### A table of substitution energy and density of states near the Fermi level for point defects in crystals that contain tellurium

We worked through 12 point defects in crystals that contain tellurium in GPAW, computing the substitution energy and density of states near the Fermi level of each with r2SCAN+D3(BJ), and the results went into the table below.

```
crystal,crystal structure,defect,substitution energy (eV),DOS within 0.4 eV of the Fermi level (states/eV per atom)
ZrHfTe2Se2,P-3m1,"In-doped, cell of 24 atoms",2.799,0.21
ZrHfTeSe3,P3m1,"Bi-doped, cell of 24 atoms",1.725,0.22
HfSiTe,P4/nmm,"I-doped, cell of 24 atoms",-0.024,0.22
ZrTe2,CdI2 type,"Hf-doped, cell of 27 atoms",0.222,0.24
TaMoTe2Se2,P3m1,"I-doped, cell of 24 atoms",-0.537,0.24
PtTeSe,P3m1,"Rh-doped, cell of 27 atoms",-0.335,0.25
WMo3Te8,Pm,"Sb-doped, cell of 24 atoms",0.867,0.30
TiSnTe2S2,P3m1,"Bi-doped, cell of 24 atoms",0.551,0.36
TiMoTe2S2,P3m1,"Sb-doped, cell of 24 atoms",1.887,0.44
HfTaTe4,P-3m1,"Ti-doped, cell of 24 atoms",0.411,0.44
NbTe2,C2/m,"In-doped, cell of 27 atoms",2.419,0.45
TiTe2,CdI2 type,"Nb-doped, cell of 27 atoms",1.047,0.48
```

Nb-doped TiTe2 stood out with the highest density of states near the Fermi level of the set, 0.48 states/eV per atom, and In-doped ZrHfTe2Se2 with the lowest density of states near the Fermi level, 0.21 states/eV per atom. We looked for a link between substitution energy and density of states near the Fermi level and, for these crystals, did not find a clear one. Each defect was neutral, and its energy counted atoms as exchanged with the pure elements.